**A table of crystals that contain tungsten with their density and mean nearest-neighbour distance**

The table lists 13 crystals that contain tungsten with their density and mean nearest-neighbour distance, calculated with MACE-MPA-0 in MACE. Unlike the other columns, the mean atomic mass comes directly from the formula, not from the calculations.

| crystal | density (g/cm³) | mean nearest-neighbour distance (Å) | mean atomic mass (u) |
|---|---|---|---|
| WSn2 (P6_422) | 12.07 | 2.902 | 140.4 |
| AgIrW2 (Pmm2) | 17.78 | 2.753 | 166.9 |
| TaReW (Amm2) | 18.72 | 2.751 | 183.7 |
| ReW3 (P4_2/mmc) | 19.12 | 2.587 | 184.4 |
| TaCo2W2 (I4/mmm) | 15.54 | 2.571 | 133.3 |
| VWMoC (P3m1) | 10.74 | 2.322 | 85.7 |
| Cr2WP3 (P-6m2) | 8.20 | 2.322 | 63.5 |
| Ti3WC4 (R-3m) | 7.65 | 2.162 | 46.9 |
| MgWPb2O6 (Fm-3m) | 9.03 | 2.149 | 71.9 |
| WSiC (I4mm) | 9.98 | 2.149 | 74.6 |
| Ir3WO8 (Cmmm) | 10.79 | 2.001 | 74.0 |
| WGeC2 (R3m) | 9.36 | 1.980 | 70.1 |
| WMoO6 (P4mm) | 5.35 | 1.850 | 47.0 |

The mean nearest-neighbour distance and the mean atomic mass tend to rise together: a larger mean nearest-neighbour distance usually means a higher mean atomic mass. The tendency does not hold for WSn2 and ReW3. Although WSn2 has the larger mean nearest-neighbour distance, 2.902 Å compared with 2.587 Å, its mean atomic mass of 140.4 u is lower than the 184.4 u of ReW3. The mean nearest-neighbour distance ranges from 1.850 Å for WMoO6 to 2.902 Å for WSn2.